This table holds the outward shift of the neighbours and maximum shift of a host atom of 14 point defects in crystals that contain lead. All values were computed in VASP at the PBEsol level.

```
crystal,crystal structure,defect,mean outward shift of neighbours (Å),max. shift of a host atom (Å)
SiPb3C2,–,"Pb-on-Si antisite, sheet, cell of 24 atoms",0.17,0.71
PbHBrO,Pnma,"Pb-on-Br antisite, cell of 32 atoms",0.16,0.22
Sn2Pb3Se2S3,R3m,"Pb vacancy (site 2 of 3), cell of 29 atoms",0.15,0.23
Ti2SnPb3O9,P4mm,"Ti vacancy (site 2 of 2), cell of 29 atoms",0.12,0.34
SnPb3TeSe2S,Pmmm,"Pb-on-S antisite, cell of 32 atoms",0.11,0.14
Pb2SeS,Pmm2,"Se-on-S antisite, cell of 32 atoms",0.05,0.08
SiPbC2,P3m1,"C vacancy (site 4 of 6), cell of 35 atoms",0.01,0.32
Y5Pb3,P6_3/mcm,"Pb vacancy, cell of 31 atoms",-0.01,0.09
Pb3TeSe2,Immm,"Se-on-Pb antisite (site 1 of 2), cell of 30 atoms",-0.02,0.27
GePbS3,–,"Pb vacancy, sheet, cell of 19 atoms",-0.03,1.00
Pb6SeS5,P-3m1,"S vacancy (site 3 of 3), cell of 35 atoms",-0.07,0.08
TaPbS2,P6_3/mmc,"S vacancy, cell of 31 atoms",-0.09,1.50
Pb3SeS2,P-3m1,"Se vacancy, cell of 35 atoms",-0.10,0.12
YAuPb,half-Heusler,"Y-on-Pb antisite, cell of 24 atoms",-0.11,0.11
```

There is no clear connection here between the maximum shift of a host atom and the outward shift of the neighbours. Split by whether they contain selenium, the crystals give mean maximum shifts of a host atom of 0.15 Å (the 6 that do) and 0.54 Å (the rest).